We look at 9 zinc-doped crystals in this table. The columns hold the distance to the site's neighbours and density of states near the Fermi level. Every value was calculated with VASP using PBEsol.

\begin{tabular}{lrrrr}
\hline
crystal & crystal structure & defect & mean distance to neighbours (Å) & DOS within 0.4 eV of the Fermi level (states/eV per atom) \\
\hline
Nb3Al & Pm-3n & Zn-doped, cell of 32 atoms & 2.877 & 1.26 \\
Sr4LiMg & I422 & Zn-doped, cell of 24 atoms & 3.516 & 1.13 \\
BaMg2Tl & Heusler & Zn-doped, cell of 32 atoms & 3.177 & 0.41 \\
CaCdAu2 & Heusler & Zn-doped, cell of 32 atoms & 2.994 & 0.37 \\
YAl3 & P6\_3/mmc & Zn-doped, cell of 24 atoms & 2.981 & 0.37 \\
CoNi3Si8 & Pmmm & Zn-doped, cell of 24 atoms & 2.451 & 0.29 \\
CuAu2 & P-3m1 & Zn-doped, cell of 27 atoms & 2.773 & 0.29 \\
ZrAl3 & I4/mmm & Zn-doped, cell of 32 atoms & 2.884 & 0.26 \\
BaAlAgH6 & F-43m & Zn-doped, cell of 36 atoms & 1.885 & 0.10 \\
\hline
\end{tabular}

A rough rule holds in this set. A larger distance to the site's neighbours tends to come with a higher density of states near the Fermi level. Treat it as a tendency only. The trend does not hold for every pair. Compare Zn-doped CaCdAu2 with Zn-doped Nb3Al. The distance to the site's neighbours of Zn-doped CaCdAu2 is 2.994 Å, that of Zn-doped Nb3Al is 2.877 Å. But the density of states near the Fermi level of Zn-doped CaCdAu2 is lower, at 0.37 states/eV per atom against 1.26 states/eV per atom. In this set, Zn-doped Nb3Al has the highest density of states near the Fermi level: 1.26 states/eV per atom. Zn-doped BaAlAgH6 lies at the other end, with 0.10 states/eV per atom. Compare Zn-doped Nb3Al and Zn-doped ZrAl3. Their distance to the site's neighbours is nearly the same: 2.877 Å and 2.884 Å. Their density of states near the Fermi level is clearly not: 1.26 states/eV per atom and 0.26 states/eV per atom.